### Minimum direct gaps in a set of crystals that contain gallium

This table collects r2SCAN+D4 results for the minimum direct gaps of 8 crystals that contain gallium. I performed the calculations with VASP. All structures were relaxed with r2SCAN prior to the calculations reported here. The column of mean atomic masses reflects only the composition given by each formula, not the calculations.

| crystal | structure | minimum direct gap (eV) | mean atomic mass (u) |
|---|---|---|---|
| Al4Ga3InN8 | Cm | 2.6 | 34.00 |
| AlGaCu2O4 | Imm2 | 1.9 | 35.97 |
| KGaSO | Pmm2 | 0.6 | 39.22 |
| AlGaInN3 | P2_1 | 2.1 | 42.26 |
| AlGa3P4 | Amm2 | 1.9 | 45.01 |
| GaB2As3 | P3m1 | 0.8 | 52.68 |
| Ga3SbAs2 | Cm | 0.3 | 80.13 |
| AlGa6InSb8 | F-43m | 0.4 | 95.89 |

The minimum direct gap ranges from 0.3 eV for Ga3SbAs2 to 2.6 eV for Al4Ga3InN8. In general, the mean atomic mass is lower where the minimum direct gap is larger, although the trend is not strict. An exception is found for AlGa3P4 and KGaSO: the minimum direct gap of AlGa3P4 is larger (1.9 eV against 0.6 eV), yet its mean atomic mass is higher (45.01 u against 39.22 u). Among the crystals, 5 contain aluminium. Their mean minimum direct gap is 1.8 eV, compared with 0.6 eV for the others.

Whether all of these crystals can actually be made is not addressed by the calculations, and some of them exist only on paper.